### Computed density of states near the Fermi level and net spin moment per atom for crystals of three elements

For 9 crystals of three elements, the density of states near the Fermi level and net spin moment per atom come from calculations with r2SCAN in VASP 6.6.1. The table collects them. Relaxation of the structures was done earlier, with PBE+D3(BJ).

```
crystal	DOS within 0.2 eV of the Fermi level (states/eV per atom)	net moment per atom (μB)
Fe4Te3S (P4mm)	0.67	1.1
VInTe4 (P-6m2)	0.61	0.3
VSbTe4 (P-6m2)	0.39	0.2
VSnSe4 (P-3m1)	0.44	0.2
VSnSe4 (C2/m)	0.55	0.2
VBiSe4 (P-6m2)	0.45	0.2
VAlTe4 (P-6m2)	0.42	0.2
ZnCuCl4 (P-4m2)	0.45	0.2
VMoSe4 (P-6m2)	0.08	0.2
```

Fe4Te3S has the highest density of states near the Fermi level in the table, 0.67 states/eV per atom. VMoSe4 has the lowest, 0.08 states/eV per atom. Crystals with a higher density of states near the Fermi level mostly have a larger net spin moment per atom as well.